The following table summarizes the electronic permittivity and band gap of 6 crystals that contain scandium, as calculated with VASP at the LDA level. The crystal structures had been relaxed beforehand with PBEsol.

| crystal | electronic relative permittivity | band gap (eV) |
|---|---|---|
| MgSc2HfO6 (R3) | 4.4 | 4.5 |
| LaYSc2O6 (I-42m) | 5.1 | 3.2 |
| ScGaIn2O6 (R3) | 4.7 | 2.4 |
| ScGaN2 (P-4m2) | 6.6 | 1.9 |
| ScGaInN3 (P3m1) | 9.4 | 1.5 |
| ScInN2 (P-4m2) | 6.8 | 1.3 |

On the whole, crystals with a larger band gap are found to have a lower electronic permittivity. An exception is found for LaYSc2O6 and ScGaIn2O6. The band gap of LaYSc2O6 is larger (3.2 eV against 2.4 eV), yet its electronic permittivity is higher (5.1 against 4.7). The mean electronic permittivity amounts to 4.7 for the 3 crystals that contain oxygen and to 7.6 for the others. As is common for LDA, the calculated band gaps tend to be smaller than the measured ones.